# Computed maximum atomic spin moments for crystals that contain silver

Below are 18 crystals that contain silver. Their maximum atomic spin moments were calculated with r2SCAN. The program was VASP. The structures used here come from an earlier relaxation with PBE+U. Unlike the other values, the mean atomic mass is fixed by the formula.

```
crystal,structure,mean atomic mass (u),max. spin moment of an atom (μB)
MnCr3Ag2O8,R3m,40,4.39
Mn2Cu3AgF12,Cmmm,35,4.37
Mn2AgBiO4,P4/nmm,61,4.37
K2FeAgF6,I4/mmm,36,4.25
LiFe2AgO4,Imma,36,4.04
Mn8AgO13,R-3,34,3.87
Na4Fe3Ag2O6,C2/c,38,3.58
Cr11AgO17,R3m,33,3.39
RbMnAgO3,Pna2_1,49,2.91
ZnCrAg2F7,Imma,42,2.88
Y2Mn3Ag2O10,I4/mmm,42,2.86
V4Co3AgO12,C2/m,34,2.53
VAgF4,C2/c,39,1.87
VAg2F5,C2/c,45,1.86
VZnAg2F7,Imma,42,1.86
V2AgPdF11,P-1,35,1.57
VAg2GeO5,P4/nmm,47,1.04
LiV4Ag3O12,Cm,36,0.00
```

The maximum atomic spin moment does not tell us much about the mean atomic mass here. MnCr3Ag2O8 and Mn2AgBiO4 have nearly the same maximum atomic spin moment: 4.39 μB and 4.37 μB. Their mean atomic masses differ clearly: 40 u and 61 u.